**Crystals that contain oxygen: effective electron masses**

This table holds effective electron masses for 15 crystals that contain oxygen. The values come from r2SCAN calculations run in the unnamed plane-wave code. The geometries were taken from an earlier relaxation with PBEsol. The column for mean atomic mass is taken from the formula, not from the calculations.

```json
[
  {"crystal": "LuGa4In3O12", "structure": "R3", "electron mass (mₑ)": 0.25, "mean atomic mass (u)": 49.52},
  {"crystal": "Lu3Ga4InO12", "structure": "R3", "electron mass (mₑ)": 0.31, "mean atomic mass (u)": 55.53},
  {"crystal": "Al2GaInO6", "structure": "Cm", "electron mass (mₑ)": 0.32, "mean atomic mass (u)": 33.45},
  {"crystal": "Tl2Pb3O5F2", "structure": "I4/mmm", "electron mass (mₑ)": 0.32, "mean atomic mass (u)": 95.70},
  {"crystal": "Al2O3", "structure": "R-3", "electron mass (mₑ)": 0.40, "mean atomic mass (u)": 20.39},
  {"crystal": "Zn2GeO3", "structure": "Imm2", "electron mass (mₑ)": 0.63, "mean atomic mass (u)": 41.90},
  {"crystal": "LaYAl2O6", "structure": "I-42m", "electron mass (mₑ)": 0.64, "mean atomic mass (u)": 37.78},
  {"crystal": "LaLuAl2O6", "structure": "P4/nbm", "electron mass (mₑ)": 0.64, "mean atomic mass (u)": 46.38},
  {"crystal": "Nb2O5", "structure": "C2/c", "electron mass (mₑ)": 1.24, "mean atomic mass (u)": 37.97},
  {"crystal": "LuNbO4", "structure": "P2_1", "electron mass (mₑ)": 1.82, "mean atomic mass (u)": 55.31},
  {"crystal": "MgTaNbO6", "structure": "P-42_1m", "electron mass (mₑ)": 2.06, "mean atomic mass (u)": 43.79},
  {"crystal": "LuScSi2O7", "structure": "C2", "electron mass (mₑ)": 2.14, "mean atomic mass (u)": 35.28},
  {"crystal": "HfTiO4", "structure": "C2/m", "electron mass (mₑ)": 2.24, "mean atomic mass (u)": 48.39},
  {"crystal": "NbVO4", "structure": "P2_1", "electron mass (mₑ)": 2.34, "mean atomic mass (u)": 34.64},
  {"crystal": "Ta2O5", "structure": "C2/c", "electron mass (mₑ)": 2.89, "mean atomic mass (u)": 63.13}
]
```

No crystal here exceeds the effective electron mass of Ta2O5, which is 2.89 mₑ, and none falls below that of LuGa4In3O12, which is 0.25 mₑ. We see no clear relation between the effective electron mass and the mean atomic mass here. Of the crystals in the table, 3 contain indium. Their mean effective electron mass is 0.29 mₑ, and that of the others is 1.45 mₑ. Calculations like these leave open whether every crystal can be made, and a few of them exist only on paper.